Below are 12 crystals that contain carbon. The columns give their band gaps. These values come from PBE+D3 calculations in Quantum ESPRESSO 7.5. Before these calculations, the structures had been relaxed with PBEsol. The mean atomic mass is a property of the formula. The calculations do not produce it.

```
crystal          mean atomic mass (u)  band gap (eV)
CO2 (P4_12_12)                     15            6.6
CO2 (P6_222)                       15            6.3
SiC2O6 (C222)                      16            6.7
SiC (R3m)                          20            2.0
LiAgCO3 (P2_1)                     29            2.0
Si2GeC (Pm)                        35            0.0
Li2Sn2C3 (R3m)                     41            0.0
SiSnC2 (Cm)                        43            2.3
Ag2CO3 (P2_1/m)                    46            0.5
Ge3C (P3m1)                        57            0.0
SnC (wurtzite)                     65            1.0
GePb4C3 (Amm2)                    117            0.0
```

The band gap mostly falls as the mean atomic mass grows. A few crystals may break this pattern. SnC and Si2GeC go against this tendency. SnC has the higher mean atomic mass, 65 u against 35 u. Yet its band gap is larger, 1.0 eV against 0.0 eV. Split the table by whether the crystals contain oxygen. The 5 that do have a mean band gap of 4.4 eV. The rest have 0.8 eV.